Band gap, minimum optical phonon frequency and lattice parameter c of crystals of the CdI2 type that contain iodine

The table below lists the band gap, minimum optical phonon frequency and lattice parameter c of 6 crystals of the CdI2 type that contain iodine, calculated with rev-vdW-DF2 in VASP.

```json
[
  {"crystal": "NiI2", "band gap (eV)": 0.00, "min. optical phonon at Γ (cm⁻¹)": 74.8, "c (Å)": 6.5017},
  {"crystal": "FeI2", "band gap (eV)": 0.00, "min. optical phonon at Γ (cm⁻¹)": 68.0, "c (Å)": 6.7104},
  {"crystal": "MnI2", "band gap (eV)": 0.85, "min. optical phonon at Γ (cm⁻¹)": 63.3, "c (Å)": 6.7754},
  {"crystal": "CdI2", "band gap (eV)": 2.18, "min. optical phonon at Γ (cm⁻¹)": 55.9, "c (Å)": 6.8460},
  {"crystal": "MgI2", "band gap (eV)": 3.41, "min. optical phonon at Γ (cm⁻¹)": 65.4, "c (Å)": 6.8509},
  {"crystal": "PbI2", "band gap (eV)": 2.12, "min. optical phonon at Γ (cm⁻¹)": 60.0, "c (Å)": 7.0246}
]
```

In this set, a larger lattice parameter c generally comes with a lower minimum optical phonon frequency, although the relation is not strict. Compare MgI2 and MnI2. The lattice parameter c of MgI2 (6.8509 Å) is larger than that of MnI2 (6.7754 Å), but the minimum optical phonon frequency of MgI2 (65.4 cm⁻¹) is higher than that of MnI2 (63.3 cm⁻¹). Of all the crystals in the table, NiI2 has the highest minimum optical phonon frequency (74.8 cm⁻¹) and CdI2 has the lowest minimum optical phonon frequency (55.9 cm⁻¹).